# Minimum direct gaps across crystals that contain phosphorus, calculated values

The table below lists the minimum direct gaps of 17 crystals that contain phosphorus, which I calculated with TASK in GPAW. Before these calculations, all structures had been relaxed with PBEsol. The column with the mean atomic mass comes from the formula alone.

\begin{tabular}{lrr}
\hline
crystal & mean atomic mass (u) & minimum direct gap (eV) \\
\hline
AlP (wurtzite) & 29 & 3.8 \\
BP (zinc blende) & 21 & 3.6 \\
Al3AsP2 (P3m1) & 36 & 3.5 \\
Li3P (P6\_3/mmc) & 13 & 3.2 \\
Al2GaP3 (I-4m2) & 36 & 2.7 \\
Al3GaP4 (Cm) & 34 & 2.7 \\
GaAlP2 (P-4m2) & 40 & 2.6 \\
Al2GaAs2P (P3m1) & 51 & 2.5 \\
GaP (wurtzite) & 50 & 2.3 \\
Al3SbP2 (I-4m2) & 44 & 2.1 \\
InP (zinc blende) & 73 & 1.8 \\
SrCd2P2 (P-3m1) & 75 & 1.8 \\
Mg3Cd3P4 (P-42m) & 53 & 1.8 \\
Ga4SbAsP2 (I-4) & 67 & 1.8 \\
Ga2AsP (P3m1) & 61 & 1.7 \\
Ga4SbAsP2 (Cm) & 67 & 1.0 \\
In3AuP2Te2 (P-4m2) & 107 & 0.2 \\
\hline
\end{tabular}

Of all entries, AlP shows the largest minimum direct gap (3.8 eV), while In3AuP2Te2 shows the smallest minimum direct gap (0.2 eV). I see a tendency for the minimum direct gap to run against the mean atomic mass: where the mean atomic mass is higher, the minimum direct gap is mostly smaller. Not every crystal fits. Compared with Ga2AsP, InP has a higher mean atomic mass (73 u versus 61 u) but a larger minimum direct gap (1.8 eV versus 1.7 eV). The 7 crystals that contain aluminium have a mean minimum direct gap of 2.8 eV. For the others the mean is 1.9 eV.